Using UPET with PET-OMAD-S, we calculated the Poisson's ratio and elastic constant C12 for 8 crystals of four elements. The table shows what came out. The column with the mean atomic mass needs no calculation, since the formula fixes it.

```
crystal     structure  Poisson's ratio  C12 (GPa)  mean atomic mass (u)
ZrNb3Al2C2       P3m1           0.2235         76                  56.0
HfTaCN         P4/mmm           0.2641        245                  96.4
BaCaPd4Bi4     I4/mmm           0.3683         44                 143.9
InAg3Au3Sn      P-6m2           0.4105         93                 143.5
Si3Ge3PbC        P3m1           0.2539         49                  65.2
NaLiSiH6        F-43m           0.2037         14                   7.1
Ta4NbVN6          P-6           0.2524        213                  79.3
HfTaWC3          I4mm           0.2959        260                  96.6
```

The mean atomic mass and the Poisson's ratio mostly rise together here. BaCaPd4Bi4 and InAg3Au3Sn go against this. Although BaCaPd4Bi4 has the higher mean atomic mass of the two, 143.9 u against 143.5 u, its Poisson's ratio is lower, 0.3683 against 0.4105.